### Sheets that contain indium: minimum direct gap and mean nearest-neighbour distance

We calculated the minimum direct gap and mean nearest-neighbour distance of 16 sheets that contain indium. The method was LDA, and the program was GPAW.

| crystal | form | minimum direct gap (eV) | mean nearest-neighbour distance (Å) |
|---|---|---|---|
| InGeBiTe4 | single layer | 0.6 | 2.9176 |
| InBiTe2S | single layer | 1.0 | 2.8304 |
| InSnBiSe4 | single layer | 0.9 | 2.8051 |
| InSbTe2S | single layer | 0.9 | 2.8020 |
| InSbTeSe2 | single layer | 1.1 | 2.7763 |
| GaInTe2 | turned 180°, Te over In | 1.0 | 2.6438 |
| ScInSe3 | single layer | 2.0 | 2.6288 |
| In4Te2SeS | single layer | 1.4 | 2.6174 |
| InSe | 2 layers | 1.2 | 2.6136 |
| GaInTeSe | single layer | 1.8 | 2.5949 |
| In4TeSe2S | single layer | 1.4 | 2.5915 |
| In2SeS | turned 180°, S over Se | 1.4 | 2.5522 |
| In4TeSeS2 | single layer | 1.3 | 2.5489 |
| GaInSe2 | turned 180°, Se over Se | 1.4 | 2.5273 |
| ScInS3 | single layer | 2.5 | 2.5054 |
| GaInS2 | 2 layers | 1.5 | 2.4124 |

In this table, the mean nearest-neighbour distance mostly falls as the minimum direct gap rises. A few crystals may depart from this. Compare ScInSe3 with In4TeSeS2. The minimum direct gap is 2.0 eV for ScInSe3 and 1.3 eV for In4TeSeS2. The mean nearest-neighbour distance, however, is 2.6288 Å for ScInSe3 and 2.5489 Å for In4TeSeS2, so that of ScInSe3 is larger. GaInTeSe and GaInSe2 form another exception. The minimum direct gap of GaInTeSe (1.8 eV) is larger than that of GaInSe2 (1.4 eV). The mean nearest-neighbour distance of GaInTeSe (2.5949 Å) is, however, larger than that of GaInSe2 (2.5273 Å). The minimum direct gap of ScInS3 is the largest in this set, at 2.5 eV. At the other end, InGeBiTe4 has a minimum direct gap of 0.6 eV.